### Band gap, volume per atom and formation energy of crystals of space group Pa-3

We ran rSCAN calculations in VASP for 6 crystals of space group Pa-3. The table shows the resulting band gap, volume per atom and formation energy. The column with mean atomic mass is not a result of the calculations. It follows directly from the formula.

<table>
<tr><th>crystal</th><th>band gap (eV)</th><th>volume per atom (Å³)</th><th>formation energy (eV/atom)</th><th>mean atomic mass (u)</th></tr>
<tr><td>SiSb2</td><td>0.0</td><td>25.059</td><td>0.2812</td><td>90.5</td></tr>
<tr><td>SiP2</td><td>0.0</td><td>15.553</td><td>-0.1401</td><td>30.0</td></tr>
<tr><td>CdTe2</td><td>0.7</td><td>31.534</td><td>-0.2990</td><td>122.5</td></tr>
<tr><td>CdSe2</td><td>1.0</td><td>24.895</td><td>-0.4500</td><td>90.1</td></tr>
<tr><td>CdS2</td><td>1.6</td><td>21.290</td><td>-0.4877</td><td>58.8</td></tr>
<tr><td>CdO2</td><td>1.9</td><td>12.557</td><td>-0.7007</td><td>48.1</td></tr>
</table>

The volume per atom spans from 12.557 Å³ for CdO2 to 31.534 Å³ for CdTe2. Crystals with a larger volume per atom tend to have a higher mean atomic mass as well. Take SiP2 and CdO2. The volume per atom of SiP2 is larger (15.553 Å³ vs. 12.557 Å³), but its mean atomic mass is lower (30.0 u vs. 48.1 u). This goes against the trend.